Table of isotopically pure lattice thermal conductivity at 300 K and volume per atom for crystals of space group I-4m2

This table covers 9 crystals of space group I-4m2. It gives their isotopically pure lattice thermal conductivity at 300 K and volume per atom, calculated with PBEsol. The program was VASP 6.6.1.

```
crystal    lattice thermal conductivity at 300 K, single isotopes (W/(m K))  volume per atom (Å³)
Ga3In2Sb5                                                             10.41                30.941
Al2GaAs2P                                                             28.43                22.000
MgCd2Te3                                                               4.55                33.954
GaIn2Sb3                                                               9.47                32.581
TiGeO4                                                                20.93                11.060
AlIn2P3                                                               30.27                23.594
In3BiP2                                                                4.56                29.091
Mg3Te2S                                                                6.05                29.270
Al2GaN3                                                              122.38                10.771
```

The isotopically pure lattice thermal conductivity at 300 K ranges from 4.55 W/(m K) for MgCd2Te3 to 122.38 W/(m K) for Al2GaN3. In most cases a larger volume per atom goes with a lower isotopically pure lattice thermal conductivity at 300 K. This is a tendency, not a law. An exception: Ga3In2Sb5 has a larger volume per atom than In3BiP2 (30.941 Å³ against 29.091 Å³). Its isotopically pure lattice thermal conductivity at 300 K is higher all the same (10.41 W/(m K) against 4.56 W/(m K)). Likewise, the volume per atom of AlIn2P3, 23.594 Å³, is larger than that of TiGeO4, 11.060 Å³. The isotopically pure lattice thermal conductivity at 300 K of AlIn2P3 is higher, however: 30.27 W/(m K) compared with 20.93 W/(m K).